### Formation energy and band gap of crystals that contain oxygen

Below are 11 crystals that contain oxygen. Their formation energy and band gap were calculated using PBEsol as implemented in CP2K 2026.2.

| crystal | formation energy (eV/atom) | band gap (eV) |
|---|---|---|
| TaAlO4 (C2/m) | -3.0568 | 4.14 |
| Mg3Zr2O7 (Cmc2_1) | -3.0340 | 4.42 |
| BaZr2PbO6 (P4/mmm) | -2.9521 | 3.41 |
| ZrNb3O8 (I-42m) | -2.6750 | 0.00 |
| SrMoO4 (I4_1/a) | -2.5914 | 3.66 |
| NbWO5 (Pmc2_1) | -2.3081 | 0.00 |
| Ta2SbAsO8 (P1) | -2.2386 | 2.40 |
| Ba2SrSn3O9 (P4/mmm) | -2.1703 | 0.91 |
| ZnIn2GeO6 (P-6m2) | -1.4501 | 0.00 |
| CrTeO6 (P4mm) | -0.8907 | 0.00 |
| Cd3SeO2 (P-3m1) | -0.7377 | 0.00 |

Of these crystals, Cd3SeO2 has the highest formation energy, at -0.7377 eV/atom, whilst TaAlO4 has the lowest formation energy, at -3.0568 eV/atom. Crystals with a larger band gap tend to have a lower formation energy. Not every pair fits. Ta2SbAsO8 has a band gap of 2.40 eV and ZrNb3O8 one of 0.00 eV, yet the formation energy of Ta2SbAsO8 (-2.2386 eV/atom) is higher than that of ZrNb3O8 (-2.6750 eV/atom). Averaged over the 3 crystals that contain zirconium, the formation energy is -2.8870 eV/atom. For the others it is -1.9305 eV/atom.

Band gaps calculated with PBEsol are usually smaller than measured ones.